For 16 point defects in crystals that contain bismuth, the table gives the outward shift of the neighbours and maximum shift of a host atom, as calculated with PET-MAD-S 1.6 in UPET.

| crystal | crystal structure | defect | mean outward shift of neighbours (Å) | max. shift of a host atom (Å) |
|---|---|---|---|---|
| Nb6BiSb | Pm-3 | Sb vacancy, cell of 31 atoms | −0.05 | 0.05 |
| CuBiS2 | Pnma | Cu vacancy, cell of 31 atoms | 0.04 | 0.15 |
| Ag4Bi4Se7S | R3m | Se-on-Bi antisite (next to 1 S and 5 Se), cell of 32 atoms | 0.01 | 0.54 |
| BiAs | R3m | Bi-on-As antisite, cell of 32 atoms | 0.17 | 0.17 |
| BiSbTe2Se | – | Bi vacancy, sheet, cell of 34 atoms | −0.02 | 0.19 |
| BiSbSe3 | – | Sb vacancy, sheet, cell of 34 atoms | 0.10 | 0.19 |
| Bi5SbTe8Se | – | Se-on-Te antisite (site 2 of 8), sheet, cell of 30 atoms | −0.04 | 0.06 |
| Bi3SbTe3Se3 | – | Se vacancy (next to 3 Bi), sheet, cell of 19 atoms | −0.11 | 0.54 |
| B12BiSb2As3P6 | Pm | B vacancy (site 7 of 9), cell of 23 atoms | 0.00 | 0.25 |
| Nb3Bi | Pm-3n | Bi vacancy, cell of 31 atoms | −0.07 | 0.08 |
| Au2Bi | cubic Laves | Bi-on-Au antisite, cell of 24 atoms | 0.08 | 0.17 |
| BiSb7 | R3m | Bi-on-Sb antisite (site 3 of 3), cell of 32 atoms | 0.04 | 0.07 |
| Ga2InBi3 | P3m1 | Bi-on-Ga antisite (site 2 of 2), cell of 24 atoms | 0.25 | 0.27 |
| Bi4Sb2Te9 | – | Bi-on-Te antisite (next to 3 Bi), sheet, cell of 30 atoms | −0.10 | 0.13 |
| La2BiO2 | I4/mmm | Bi vacancy, cell of 24 atoms | −0.04 | 0.31 |
| Bi2Te3 | – | Te vacancy (3-fold site), sheet, cell of 34 atoms | 0.15 | 0.15 |

Sorting by maximum shift of a host atom gives no clear order in the outward shift of the neighbours.